## Calculated band gaps of crystals with the wurtzite structure

For 10 crystals with the wurtzite structure I calculated the band gaps with SCAN, running the calculations in VASP. The table lists the results. All structures come from an earlier relaxation with PBEsol, and I used them as they were. Unlike the other columns, the mean atomic mass needs no calculation beyond the formula.

\begin{tabular}{lrr}
\hline
crystal & mean atomic mass (u) & band gap (eV) \\
\hline
InAs & 94.87 & 0.0 \\
WC & 97.93 & 0.0 \\
WP & 107.41 & 0.0 \\
WN & 98.92 & 0.0 \\
TaN & 97.48 & 0.0 \\
SiGe & 50.36 & 0.7 \\
AlSb & 74.37 & 1.3 \\
GaP & 50.35 & 1.7 \\
AlAs & 50.95 & 2.1 \\
BeO & 12.51 & 8.5 \\
\hline
\end{tabular}

I see a tendency for crystals with a higher mean atomic mass to have a smaller band gap, with some exceptions. Against this tendency, the band gap of AlSb (1.3 eV) is larger than that of SiGe (0.7 eV), although AlSb has a higher mean atomic mass (74.37 u against 50.36 u).